Computed ionisation energy, band gap and electron affinity of films with (001) faces

The ionisation energy, band gap and electron affinity of 11 films with (001) faces were calculated with PBE in GPAW and are listed below. Before these calculations, the structures had been relaxed with PBEsol.

```
crystal         crystal structure                    film  ionisation energy (eV)  band gap (eV)  electron affinity (eV)
GeO2(001)                P4_12_12                   9.0 Å                   8.064          2.250                   5.814
TiO2(001)                I4_1/amd                   7.2 Å                   6.211          1.602                   4.609
RbLiF2(001)                  C2/c                   7.7 Å                   6.038          5.118                   0.920
HfO2(001)                  rutile                   9.6 Å                   6.024          3.941                   2.083
TeO2(001)                P4_12_12                   5.6 Å                   5.484          1.022                   4.462
ZnO(001)                rock salt                  10.7 Å                   5.073          0.820                   4.254
AlN(001)                rock salt                   4.0 Å                   4.931          2.996                   1.935
Si(001)                   diamond        20.4 Å, H-capped                   4.752          0.884                   3.868
Os3Te2Se4(001)                  –  9 Å, Te at the surface                   4.450          0.213                   4.236
PbSe(001)               rock salt                  12.2 Å                   4.272          0.953                   3.319
Li4NF(001)                 I4_1/a                   4.9 Å                   2.495          0.786                   1.710
```

The largest band gap belongs to RbLiF2(001), at 5.118 eV. The smallest belongs to Os3Te2Se4(001), at 0.213 eV. In most cases, the crystal with the higher ionisation energy also has the larger band gap. An exception: the ionisation energy of GeO2(001) is higher than that of RbLiF2(001) (8.064 eV against 6.038 eV), but its band gap is smaller (2.250 eV against 5.118 eV).